### Calculated density of states near the Fermi level and density of elemental crystals

For 7 elemental crystals we calculated the density of states near the Fermi level and density with BLYP in SIESTA, and the results are in the table below.

| crystal | structure | DOS within 0.2 eV of the Fermi level (states/eV per atom) | density (g/cm³) |
|---|---|---|---|
| Rh | fcc | 1.539 | 11.45 |
| Ta | bcc | 1.433 | 16.00 |
| Ca | fcc | 1.234 | 1.60 |
| Fe | bcc | 1.010 | 7.79 |
| Ba | bcc | 0.936 | 3.90 |
| Sr | bcc | 0.811 | 2.76 |
| Na | bcc | 0.424 | 1.04 |

On the whole, the density and the density of states near the Fermi level go up together: a higher density tends to come with a higher density of states near the Fermi level. Ba and Ca do not follow this. The density of Ba is higher (3.90 g/cm³ versus 1.60 g/cm³), but its density of states near the Fermi level of 0.936 states/eV per atom is lower than the 1.234 states/eV per atom of Ca. Of all crystals in the table, Ta has the highest density (16.00 g/cm³) and Na the lowest density (1.04 g/cm³).

Keep in mind that BLYP tends to overestimate volumes a little, which makes the densities a bit too low.